## Table: formation energy, maximum atomic spin moment, density and volume per atom for crystals that contain chromium

Runs with LDA in the unnamed plane-wave code give the formation energy, maximum atomic spin moment, density and volume per atom of 10 crystals that contain chromium shown below.

| crystal | structure | formation energy (eV/atom) | max. spin moment of an atom (μB) | density (g/cm³) | volume per atom (Å³) |
|---|---|---|---|---|---|
| Mn2CrGaN | P4_2/mmc | -0.4628 | 0.911 | 8.00 | 10.20 |
| Mn2CrGaN | Pmm2 | -0.4638 | 0.961 | 7.99 | 10.21 |
| CrFe3Ge8 | C222 | -0.1310 | 1.145 | 8.18 | 13.54 |
| Cr2Pd5Pt | I4/mmm | -0.0532 | 2.508 | 12.59 | 13.71 |
| Cr2Pd3Pt3 | Fmmm | -0.1218 | 2.523 | 15.12 | 13.85 |
| Cr2SeO | P-4m2 | -0.5272 | 2.137 | 5.62 | 14.70 |
| Cr2S3 | R-3 | -0.7859 | 2.043 | 4.48 | 14.83 |
| Cr2Se3 | R-3 | -0.4172 | 2.314 | 6.48 | 17.46 |
| Cr2CuSe4 | spinel | -0.3856 | 2.482 | 6.25 | 18.36 |
| Cr2Te3 | R-3 | -0.0450 | 2.532 | 7.39 | 21.88 |

A larger volume per atom mostly goes with a larger maximum atomic spin moment. Exceptions exist, among them Cr2S3 and Cr2Pd5Pt. The volume per atom of Cr2S3 is larger (14.83 Å³ versus 13.71 Å³), while its maximum atomic spin moment is smaller (2.043 μB versus 2.508 μB). A further exception involves Cr2Se3 and Cr2Pd3Pt3. Of the two, Cr2Se3 has the larger volume per atom (17.46 Å³ versus 13.85 Å³) and yet the smaller maximum atomic spin moment (2.314 μB versus 2.523 μB). The series Cr2S3 14.83 Å³, Cr2Se3 17.46 Å³, Cr2Te3 21.88 Å³ shows the volume per atom increasing steadily down the group.